## Crystals of space group I4/mmm that contain oxygen: calculated minimum direct gaps

Below are minimum direct gaps of 16 crystals of space group I4/mmm that contain oxygen. They come from PBE calculations run in SIESTA 5.4.2. No calculation was needed for the mean atomic mass. The formula gives it.

| crystal | mean atomic mass (u) | minimum direct gap (eV) |
|---|---|---|
| Bi2SeO2 | 105.8 | 1.3 |
| Ba2Hf2SO5 | 74.4 | 2.1 |
| Ba2HfO4 | 73.9 | 3.7 |
| BaSr2Hf4PbO12 | 71.3 | 3.7 |
| K2HgO2 | 62.2 | 2.0 |
| K2La2Hf3O10 | 61.9 | 3.5 |
| K2La2Sn3O10 | 51.3 | 1.3 |
| Sr3Zr2O7 | 46.4 | 3.4 |
| SrO2 | 39.9 | 3.0 |
| Sr3Ti2O7 | 39.2 | 2.2 |
| K2La2Ti3O10 | 38.8 | 2.3 |
| GeO2 | 34.9 | 2.4 |
| Li2Nb2ZnO7 | 31.4 | 1.4 |
| Ca4ZnO5 | 30.6 | 2.7 |
| Li2MgNb2O7 | 28.0 | 2.0 |
| SiO2 | 20.0 | 6.2 |

The mean atomic mass and the minimum direct gap show no clear relation in this table.

Whether all of these crystals can be made is not shown by the calculations. Some exist only on paper.